This table collects the calculated formation energy, net spin moment per atom and volume per atom of 16 crystals that contain germanium. All values come from PBEsol calculations carried out in VASP 6.6.1. Whether every crystal listed here can actually be made is not established by these calculations. Some are known only on paper.

| crystal | structure | formation energy (eV/atom) | net moment per atom (μB) | volume per atom (Å³) |
|---|---|---|---|---|
| EuGe2 | CdI2 type | -0.6217 | 2.30 | 22.34 |
| LaFePdGe2 | F222 | -0.6726 | 0.00 | 18.16 |
| Hf3Co3SiGe2 | P-6 | -0.7567 | 0.03 | 14.43 |
| Ti3Co2PdGe3 | Amm2 | -0.6828 | 0.07 | 13.94 |
| MnFeGe4 | I422 | -0.1527 | 0.41 | 13.90 |
| Ta2NbCo3SiGe2 | Amm2 | -0.5158 | 0.12 | 13.50 |
| GaCo2Pt2Ge | P-6m2 | -0.2206 | 0.38 | 13.43 |
| V6NiGe | Pm-3 | -0.2406 | 0.21 | 12.66 |
| Co5Pd3SiGe3 | P3m1 | -0.2935 | 0.13 | 12.44 |
| Co8Si7Ge | Cm | -0.5747 | 0.07 | 11.47 |
| Cr2Co2SiGe | P-3m1 | -0.2431 | 0.67 | 11.45 |
| Mn3Fe3Ge2 | P-6m2 | -0.1140 | 1.24 | 11.41 |
| AlFe2Co4Ge | P4/nmm | -0.2841 | 1.32 | 11.21 |
| Ga2Ni9Ge | P-3m1 | -0.3302 | 0.14 | 10.98 |
| Al2Co9Ge | P-3m1 | -0.1514 | 0.89 | 10.95 |
| Co3NiSiGe | Pm | -0.3985 | 0.20 | 10.77 |

- The net spin moment per atom ranges from 0.00 μB for LaFePdGe2 to 2.30 μB for EuGe2.
- Crystals with a higher formation energy tend to have a larger net spin moment per atom as well.
- V6NiGe is an exception: its formation energy is higher than that of EuGe2 (-0.2406 eV/atom against -0.6217 eV/atom), yet its net spin moment per atom is smaller (0.21 μB against 2.30 μB).
- Another exception is found for MnFeGe4 and AlFe2Co4Ge. Of the two, MnFeGe4 has the higher formation energy, at -0.1527 eV/atom against -0.2841 eV/atom, but its net spin moment per atom (0.41 μB) is smaller than that of AlFe2Co4Ge (1.32 μB).